For 18 crystals that contain potassium we list here the band gaps, which were obtained from calculations with LDA, carried out in VASP 6.6.1. Before these calculations were made, the structures had been relaxed with a different method, r2SCAN. The mean atomic mass is listed alongside the calculated values, although it follows simply from the composition given by the formula.

| crystal | mean atomic mass (u) | band gap (eV) |
|---|---|---|
| KBi2 (cubic Laves) | 152.4 | 0.00 |
| K2PbBi3 (R-3m) | 152.1 | 0.00 |
| K2Pb3Bi (R-3m) | 151.5 | 0.00 |
| KLiSn4I10 (I422) | 111.9 | 1.37 |
| KLiSn4Br10 (I422) | 82.5 | 2.17 |
| K2TaBiO6 (Fm-3m) | 56.4 | 0.71 |
| KNb2BiO6 (I-42m) | 53.0 | 0.00 |
| K2TaCl6 (Fm-3m) | 52.4 | 0.00 |
| K4CdP2 (R-3m) | 47.2 | 0.71 |
| KLaZr2O6 (Amm2) | 45.6 | 3.10 |
| KInP2S7 (C2) | 40.0 | 1.97 |
| K4BeAsP (R3m) | 38.8 | 0.84 |
| KCl (CsCl type) | 37.3 | 4.60 |
| KLiNb2O6 (R3m) | 32.8 | 2.07 |
| K2TiF6 (P-3m1) | 26.7 | 4.85 |
| K3SiF7 (P4/mbm) | 25.3 | 6.03 |
| K2NaAlF6 (Fm-3m) | 24.2 | 6.95 |
| K3SiH7 (P4/mbm) | 13.9 | 2.68 |

The 3 crystals that contain fluorine have a mean band gap of 5.94 eV, whereas the others average 1.35 eV. The band gap and the mean atomic mass tend to run in opposite directions: where the band gap is larger, the mean atomic mass is mostly lower. The tendency does not hold everywhere. Compared with K2TaCl6, KLiSn4I10 has the larger band gap (1.37 eV against 0.00 eV) but a mean atomic mass that is higher, 111.9 u against 52.4 u.